**Lattice parameter a and density of crystals of space group Fm-3m that contain fluorine**

This table holds the calculated lattice parameter a and density of 14 crystals of space group Fm-3m that contain fluorine. The calculations were done in VASP at the PBEsol level. The column with the mean atomic mass needs no calculation, since the formula alone determines it.

```
crystal    a (Å)  density (g/cm³)  mean atomic mass (u)
Cs3SbF6     9.91             4.33                    63
Rb2YInF6    9.41             3.90                    49
K2InTlF6    9.27             4.26                    51
CsK2AlF6    9.06             3.15                    35
Na2GaTlF6   8.84             4.17                    43
SnF3        8.69             3.56                    44
Na3AsF6     8.39             2.90                    26
RbK2YF6     9.49             2.85                    37
Cs3GaF6     9.35             4.74                    58
Rb2InBiF6   9.55             4.64                    61
Rb2MoF6     8.62             3.95                    42
SiH8N2F6    8.11             2.22                    10
Rb2LiInF6   8.37             4.60                    41
Li3AsF6     7.90             2.83                    21
```

The lattice parameter a is largest for Cs3SbF6 (9.91 Å) and smallest for Li3AsF6 (7.90 Å). In most cases, the crystal with the larger lattice parameter a also has the higher mean atomic mass. An exception: RbK2YF6 has a lattice parameter a of 9.49 Å and SnF3 one of 8.69 Å, so the lattice parameter a of RbK2YF6 is larger. Even so, the mean atomic mass of RbK2YF6 (37 u) is lower than that of SnF3 (44 u). Likewise, CsK2AlF6 does not follow the tendency when set beside Rb2MoF6. Its lattice parameter a (9.06 Å) is larger than that of Rb2MoF6 (8.62 Å), while its mean atomic mass (35 u) is lower than that of Rb2MoF6 (42 u). RbK2YF6 has a lattice parameter a of 9.49 Å and Rb2InBiF6 one of 9.55 Å, nearly the same. The mean atomic mass, however, comes out as 37 u for RbK2YF6 and 61 u for Rb2InBiF6. The 3 crystals that contain caesium have a mean lattice parameter a of 9.44 Å, while the others average 8.79 Å.